The table lists the surface energy and mean nearest-neighbour distance of 14 films with (11-20) faces that contain arsenic, calculated with MACE-MPA-0 in MACE 0.3.16.

```
crystal            crystal structure    film  surface energy (J/m²)  mean nearest-neighbour distance (Å)
CdAs2O6(11-20)                 P-31m   9.8 Å                   0.88                                1.864
GaInSbAs(11-20)                 P3m1   4.3 Å                   0.37                                2.537
GaAs(11-20)                 wurtzite   4.0 Å                   0.51                                2.449
In3AsPN(11-20)                  P3m1   4.0 Å                   0.32                                2.322
GaIn2As3(11-20)                 P3m1  10.7 Å                   0.47                                2.563
Ga4InAs5(11-20)                  R3m   4.1 Å                   0.47                                2.460
AlIn2As3(11-20)                 P3m1   8.5 Å                   0.46                                2.558
AlInSbAs(11-20)                  R3m   6.5 Å                   0.36                                2.573
Ga2InSbAs2(11-20)               P3m1  10.7 Å                   0.45                                2.530
Al2BiAs(11-20)                  P3m1   8.5 Å                   0.30                                2.538
AlInAs2(11-20)                   R3m   6.3 Å                   0.52                                2.500
ZrAs(11-20)                 P6_3/mmc   5.7 Å                   1.35                                2.637
EuAl2GaAs(11-20)                P3m1   6.3 Å                   0.66                                2.659
AlGaAsN(11-20)                  P3m1   7.2 Å                   0.24                                2.016
```

ZrAs(11-20) had the highest surface energy, 1.35 J/m², and AlGaAsN(11-20) the lowest, 0.24 J/m². We saw no clear link between the surface energy and the mean nearest-neighbour distance of these crystals.